### Calculated elastic constant C12, transverse speed of sound, elastic constant C44 and longitudinal speed of sound of crystals with the rock-salt structure

Below are 12 crystals with the rock-salt structure. Their elastic constant C12, transverse speed of sound, elastic constant C44 and longitudinal speed of sound come from calculations with AM05 in Quantum ESPRESSO 7.5.

```
crystal  C12 (GPa)  transverse speed of sound (km/s)  C44 (GPa)  longitudinal speed of sound (km/s)
VC           138.4                               6.2     198.49                              10.310
TaC          124.7                               4.0     183.64                               6.700
ScN          102.8                               6.1     170.95                               9.896
InN          122.1                               3.5     121.87                               6.048
ZrN          108.8                               4.6     121.13                               8.052
TaN          144.4                               2.9      65.45                               5.890
CdO          107.8                               2.4      45.75                               4.975
ScAs          31.5                               3.4      40.58                               5.775
ScS           29.7                               3.9      34.44                               7.048
ScSe          24.1                               2.9      22.70                               5.299
SnSe           9.6                               2.3      18.97                               3.938
SnTe           1.8                               2.2      17.26                               3.613
```

In most cases, a higher elastic constant C12 goes with a higher elastic constant C44. There may be exceptions. TaN does not fit the trend when compared with ScN. It has the higher elastic constant C12 of the two (144.4 GPa and 102.8 GPa). However, its elastic constant C44 is lower (65.45 GPa and 170.95 GPa). In the table, the elastic constant C12 ranges from 1.8 GPa for SnTe to 144.4 GPa for TaN. So TaN has the highest elastic constant C12 and SnTe the lowest elastic constant C12. We split the table into two groups. The 4 crystals that contain nitrogen have a mean elastic constant C12 of 119.5 GPa. The others average 58.5 GPa.